**Computed defect formation energy, outward shift of the neighbours and maximum shift of a host atom for a set of point defects in crystals that contain hafnium**

This table gives defect formation energy, outward shift of the neighbours and maximum shift of a host atom for 10 point defects in crystals that contain hafnium. The values are not measured. They were calculated with MACE-MPA-0, using MACE.

```
crystal     crystal structure                                                       defect  defect formation energy (eV)  mean outward shift of neighbours (Å)  max. shift of a host atom (Å)
HfS2                        –                          Hf vacancy, sheet, cell of 35 atoms                           3.6                                  0.14                          0.150
ZrHfTi2O8               I-4m2            Zr-on-Ti antisite (site 2 of 2), cell of 36 atoms                           0.8                                  0.13                          0.138
Hf3Ti3C2N4                 Cm          C vacancy (next to 4 Hf and 2 Ti), cell of 35 atoms                           1.9                                  0.08                          0.154
HfTiN2                     C2                   Ti vacancy (site 1 of 3), cell of 35 atoms                           2.6                                  0.08                          0.093
HfCo4Mo                 F-43m                                 Co vacancy, cell of 23 atoms                           1.7                                 −0.01                          0.185
ZrHf                  WC type                          Hf-on-Zr antisite, cell of 36 atoms                           0.0                                 −0.01                          0.014
Hf3TaSi8                 C222  Hf vacancy (next to 2 Hf, 10 Si and 2 Ta), cell of 23 atoms                           3.4                                 −0.06                          0.223
Zr2HfSiO8                 I-4                    O vacancy (4-fold site), cell of 23 atoms                           5.6                                 −0.06                          0.151
Zr2HfTiSi8                 Cm                   Zr vacancy (site 2 of 2), cell of 35 atoms                           3.8                                 −0.13                          0.218
SrHfCu2Sb4               P4mm                   Sb vacancy (site 2 of 3), cell of 31 atoms                           0.7                                 −0.51                          0.515
```

Among these crystals, the outward shift of the neighbours ranges from −0.51 Å for the Sb vacancy in SrHfCu2Sb4 to 0.14 Å for the Hf vacancy in HfS2. As a rule of thumb for this table, the larger the outward shift of the neighbours, the smaller the maximum shift of a host atom. Not every pair of crystals follows it. Compare the Hf vacancy in HfS2 and the Hf-on-Zr antisite in ZrHf. The Hf vacancy in HfS2 has the larger outward shift of the neighbours, 0.14 Å against −0.01 Å. Its maximum shift of a host atom, however, is larger: 0.150 Å against 0.014 Å. The tendency also fails for the Co vacancy in HfCo4Mo and the O vacancy in Zr2HfSiO8. The Co vacancy in HfCo4Mo has the larger outward shift of the neighbours of the two (−0.01 Å and −0.06 Å), yet the maximum shift of a host atom of the Co vacancy in HfCo4Mo, 0.185 Å, is larger than the 0.151 Å of the O vacancy in Zr2HfSiO8. The energies below describe neutral defects. Any atom added or removed is exchanged with the pure element.